**Computed volume per atom, formation energy, effective hole mass and band gap of crystals that contain tin**

For 6 crystals that contain tin, we calculated the volume per atom, formation energy, effective hole mass and band gap with PBEsol, using VASP 6.6.1. The results are collected in the table.

| crystal | structure | volume per atom (Å³) | formation energy (eV/atom) | hole mass (mₑ) | band gap (eV) |
|---|---|---|---|---|---|
| Zn2SiSnO6 | R-3 | 10.257 | -1.86 | 2.8 | 2.26 |
| Si5SnC6 | R3 | 11.161 | -0.05 | 0.6 | 2.22 |
| HfSn3O8 | P2/m | 12.258 | -2.24 | 1.5 | 1.56 |
| Sr3Ti2SnO9 | Cmmm | 12.362 | -2.95 | 1.2 | 2.42 |
| Sr3Zr2SnO9 | P4/mmm | 13.899 | -3.02 | 1.5 | 2.97 |
| ZrSnC2 | P-4m2 | 16.175 | 0.37 | 0.6 | 0.30 |

On the whole, the formation energy falls as the band gap rises: where the band gap is larger, the formation energy is mostly lower. Not every pair fits. Take Zn2SiSnO6 (band gap 2.26 eV, formation energy -1.86 eV/atom) and HfSn3O8 (band gap 1.56 eV, formation energy -2.24 eV/atom): Zn2SiSnO6 has the larger band gap, yet its formation energy is higher.

With 2.97 eV, the band gap of Sr3Zr2SnO9 is the largest in this table. The band gap of ZrSnC2, 0.30 eV, is the smallest. Zn2SiSnO6 (band gap 2.26 eV, formation energy -1.86 eV/atom) and Si5SnC6 (band gap 2.22 eV, formation energy -0.05 eV/atom) show that two crystals with nearly equal band gap can differ clearly in formation energy.